**Calculated distance to the site's neighbours and change in volume per atom of point defects in crystals that contain platinum**

Here are 17 point defects in crystals that contain platinum, each with its distance to the site's neighbours and change in volume per atom as calculated with PET-OMat-S in UPET.

| crystal | crystal structure | defect | mean distance to neighbours (Å) | change in volume (%) |
|---|---|---|---|---|
| PdPt2 | I4/mmm | Ni-doped, cell of 27 atoms | 2.76 | -0.95 |
| Pt | fcc | 3.7% Ni | 2.76 | -0.92 |
| Pt2SiGe | Pmc2_1 | Cu-doped, cell of 32 atoms | 2.70 | -0.54 |
| In7Pt3 | Im-3m | Ag-doped, cell of 40 atoms | 2.89 | -0.50 |
| MnPt3 | Cu3Au type | 25% Co | 2.76 | -0.48 |
| Al2CuPt | P4/mmm | 12.5% Ir | 2.70 | -0.35 |
| CoPtO2 | R-3m | 12.5% N | 1.90 | -0.26 |
| ZrTiPt2Si2 | Pmn2_1 | Ge-doped, cell of 24 atoms | 2.67 | 0.71 |
| Ti2Pt2SiGe | Pmn2_1 | Ga-doped, cell of 24 atoms | 2.65 | 0.75 |
| PtSb2 | Pa-3 | 6.25% Pb | 2.82 | 0.81 |
| BaPtSb | P-6m2 | Bi-doped, cell of 24 atoms | 2.77 | 0.87 |
| PtGe2 | Pnnm | 25% Ga, +1% biaxial strain in the (100) plane | 2.59 | 1.08 |
| LaPt5 | P6/mmm | 25% Ba | 3.43 | 1.10 |
| AlPt3 | I4/mcm | Sn-doped, cell of 32 atoms | 2.84 | 1.40 |
| TiPt3 | Cmmm | 25% Zr, −0.5% biaxial strain in the (110) plane | 2.81 | 1.43 |
| Ni3Pt4 | Cm | 8.33% Ag | 2.74 | 1.65 |
| PdPt3Si4 | Pmc2_1 | 16.7% Ga | 2.74 | 1.69 |

The change in volume per atom and the distance to the site's neighbours show no clear relation in this table. Of all entries, LaPt5 with 25% Ba has the largest distance to the site's neighbours (3.43 Å) and CoPtO2 with 12.5% N the smallest distance to the site's neighbours (1.90 Å).